In the unnamed code, with r2SCAN, the surface energy and ionisation energy were calculated for 14 films with (100) faces, and the table reports the results.

```
crystal          crystal structure    film  surface energy (J/m²)  ionisation energy (eV)
TiO2(100)                   P2_1/c   9.4 Å                    1.3                   7.906
ScTaO4(100)                   Cmmm  13.3 Å                    1.9                   7.013
CdAg2SiS4(100)               I-42m   5.5 Å                    0.6                   6.157
Na3BiO4(100)                 I-42m   7.9 Å                    0.8                   6.124
Zn4CdTe4Se(100)               Imm2   4.3 Å                    0.3                   5.696
Ag2S3(100)                    Fdd2  12.0 Å                    0.5                   5.626
Ga3As2P(100)                 I-4m2   4.0 Å                    0.6                   5.479
Ag2GeO3(100)                  Pmmn   7.6 Å                    0.7                   5.434
Ga5Sb3As2(100)                Imm2   4.2 Å                    0.5                   5.212
HfO2(100)                 P4_2/nmc   5.4 Å                    2.0                   4.939
Na3VO4(100)                  I-42m   5.0 Å                    0.8                   4.843
SrCu2O3(100)                  Cmmm   3.9 Å                    1.0                   4.474
Mg4Zn3O7(100)                 C2/m   9.5 Å                    1.4                   4.428
CsRbO2(100)                   Imm2  10.5 Å                    0.4                   2.055
```

Across this set, the ionisation energy does not follow the surface energy in any clear way. The ionisation energy ranges from 2.055 eV for CsRbO2(100) to 7.906 eV for TiO2(100).